### Comparing maximum zone-centre phonon frequency without LO shift and elastic constant C12 in crystals that contain sulfur

The table below collects the maximum zone-centre phonon frequency without LO shift and elastic constant C12 for 12 crystals that contain sulfur, computed with Stillinger-Weber in LAMMPS. Mean atomic mass is different: there is no calculation behind it, just the chemical formula.

```
crystal        structure  max. phonon at Γ, no LO shift (cm⁻¹)  C12 (GPa)  mean atomic mass (u)
Hg4TeSe2S          P-42m                                 325.2      43.32                   140
CdHg5Te3S3          P3m1                                 328.8      40.17                   133
Cd2HgTe2S           P3m1                                 336.6      32.38                   119
Hg2SeS               R3m                                 338.6      45.74                   128
HgS             wurtzite                                 349.1      54.02                   116
Cd2Hg5S7             R3m                                 368.9      46.84                   104
CdS             wurtzite                                 383.0      34.37                    72
Zn4TeSe2S          P-42m                                 411.6      56.08                    72
Zn3Cd3TeSe3S2       P31m                                 418.5      43.23                    80
Zn4TeSe2S           P3m1                                 423.7      72.43                    72
ZnCd2S3             P3m1                                 442.7      45.32                    64
Zn2CdHgS4           P3m1                                 449.4      59.48                    72
```

If we look down the maximum zone-centre phonon frequency without LO shift column, Zn2CdHgS4 has the highest maximum zone-centre phonon frequency without LO shift, 449.4 cm⁻¹, while Hg4TeSe2S has the lowest maximum zone-centre phonon frequency without LO shift, 325.2 cm⁻¹. There's a trend here: go to a higher mean atomic mass and the maximum zone-centre phonon frequency without LO shift tends to be lower. Not every pair fits. With 80 u, Zn3Cd3TeSe3S2 has a higher mean atomic mass than CdS (72 u), and still its maximum zone-centre phonon frequency without LO shift of 418.5 cm⁻¹ is higher than that of CdS, 383.0 cm⁻¹. Here's one grouping: 5 crystals that contain zinc, with a mean maximum zone-centre phonon frequency without LO shift of 429.2 cm⁻¹, and the others, with a mean of 347.2 cm⁻¹.

These are calculations, so they do not show whether every crystal here can be made. A few exist only on paper.